Band gap and effective hole mass for a set of crystals that contain gallium

The table lists the band gap and effective hole mass of 6 crystals that contain gallium, calculated with PBE in SIESTA 5.4.2. All structures used here had previously been relaxed with PBEsol. The mean atomic mass in the table is not a result of the calculations but follows directly from the chemical formula.

| crystal | band gap (eV) | hole mass (mₑ) | mean atomic mass (u) |
|---|---|---|---|
| GaAlN2 (Pmc2_1) | 3.1 | 0.593 | 31.18 |
| AlGaIn2O6 (P-6m2) | 1.9 | 1.786 | 42.23 |
| InGaZnO4 (R3m) | 1.4 | 1.109 | 44.85 |
| LaGa2BiO6 (P-3m1) | 2.3 | 2.333 | 58.33 |
| LuGa2BiO6 (P-3m1) | 1.7 | 1.323 | 61.94 |
| Sc2AlGaSb4 (P3m1) | 0.7 | 0.226 | 84.21 |

There is a tendency for the mean atomic mass to be lower where the band gap is larger. LaGa2BiO6 and AlGaIn2O6 go against this tendency. The band gap of LaGa2BiO6 is larger (2.3 eV against 1.9 eV), while its mean atomic mass is higher: 58.33 u against 42.23 u. Of the crystals in the table, GaAlN2 has the largest band gap at 3.1 eV, and Sc2AlGaSb4 has the smallest, at 0.7 eV. PBE usually underestimates band gaps compared with measurements.